The maximum atomic spin moments of crystals of four elements compared

Here we look at 8 crystals of four elements. Their maximum atomic spin moments, given in the table, come from calculations with PBEsol carried out in SIESTA. The crystal structures used here had been relaxed beforehand with another method, r2SCAN. Only the mean atomic mass does not stem from the calculations, since the formula already determines it.

```
crystal              max. spin moment of an atom (μB)  mean atomic mass (u)
Ba2TaRuO6 (Fm-3m)                               0.724                  65.3
Zr2HfVN4 (Pmm2)                                 1.482                  58.5
Ba2CoMoO6 (Fm-3m)                               2.567                  52.6
Ba2MnMoO6 (Fm-3m)                               4.230                  52.2
Sr2CaRu3O9 (P4/mmm)                             1.188                  44.2
KNaMnCl6 (P312)                                 2.904                  36.6
ZnFe4NiO8 (R3m)                                 3.892                  34.0
VMnCuF6 (P4_2nm)                                4.580                  31.5
```

Broadly speaking, the crystals with a larger maximum atomic spin moment are those with a lower mean atomic mass, though the link is a tendency rather than a rule. Ba2CoMoO6 and Sr2CaRu3O9 go against this tendency. Ba2CoMoO6 has the larger maximum atomic spin moment (2.567 μB against 1.188 μB), yet its mean atomic mass is higher: 52.6 u against 44.2 u. A second exception appears when Ba2MnMoO6 is compared with KNaMnCl6. Ba2MnMoO6 has the larger maximum atomic spin moment (4.230 μB against 2.904 μB), yet its mean atomic mass of 52.2 u is higher than the 36.6 u found for KNaMnCl6.